## Calculated volume per atom and shear modulus of crystals of three elements

We ran MACE-MPA-0 calculations in MACE on 8 crystals of three elements and collected their volume per atom and shear modulus in the table below. The mean atomic mass column is taken from the formula, not from any of the runs.

```
crystal	mean atomic mass (u)	volume per atom (Å³)	shear modulus (GPa)
ZrGeO3 (Pnma)	42.37	12.9	47.50
MgHgS2 (P-4m2)	72.25	25.1	17.23
Ca4SeO3 (Pm-3m)	35.91	17.9	55.02
Zr2GeO6 (C2)	39.01	21.5	8.61
Al3Co2Ir (P-3m1)	65.17	12.4	106.67
Al5Cu3Rh2 (Cm)	53.14	14.5	61.31
Ga6P5N (P31m)	48.93	19.1	41.12
Al3Ni2Cu2 (C2/m)	46.49	12.5	49.48
```

Of all the entries, Al3Co2Ir has the highest shear modulus, at 106.67 GPa, and Zr2GeO6 has the lowest, at 8.61 GPa. Crystals with a higher shear modulus tend to have a smaller volume per atom, though this is a tendency and not a strict rule.

For Ca4SeO3 and ZrGeO3 the rule breaks down. The shear modulus is 55.02 GPa for Ca4SeO3 and 47.50 GPa for ZrGeO3, while the volume per atom is 17.9 Å³ for Ca4SeO3 and 12.9 Å³ for ZrGeO3, so the volume per atom of Ca4SeO3 is larger. A further exception comes from comparing Al5Cu3Rh2 with Al3Ni2Cu2. For shear modulus, Al5Cu3Rh2 reaches 61.31 GPa and Al3Ni2Cu2 reaches 49.48 GPa, so the shear modulus of Al5Cu3Rh2 is higher. Even so, the volume per atom of Al5Cu3Rh2 (14.5 Å³) is larger than that of Al3Ni2Cu2 (12.5 Å³). For the 3 entries that contain aluminium, the mean shear modulus comes to 72.49 GPa. For all other entries it is 33.90 GPa.